Table of crystals of four elements with effective electron mass and volume per atom

The numbers below are calculated, not measured: effective electron mass and volume per atom for 11 crystals of four elements, obtained with LDA in SIESTA. LDA usually gives volumes slightly smaller than measured, and so densities slightly too high. Whether every one of these crystals can be made is a separate question that these calculations do not answer. Some exist only on paper.

```
crystal,structure,electron mass (mₑ),volume per atom (Å³)
Zr2BrN2Cl,R3m,0.9,17.287
Sc2AlAg3O6,C2/m,0.6,12.276
LiMgBO3,C2/c,0.5,8.656
AlB2PN2,I-4m2,0.3,9.123
WMoTe3S,Imm2,0.5,22.759
ScSnSe2I,I-4m2,0.2,31.878
KMgBO3,P6_3/mmc,0.5,10.647
ZnCdMo2O8,P2,1.5,11.236
TiAg4Se2S2,Fmm2,0.9,21.387
MgZnSi2O6,Cm,0.4,9.773
KGaGeO4,P6_3,0.4,15.026
```

If you compare the effective electron mass column with the volume per atom column, there is no clear pattern between them in this set. The largest effective electron mass in the table belongs to ZnCdMo2O8 (1.5 mₑ). The smallest belongs to ScSnSe2I (0.2 mₑ).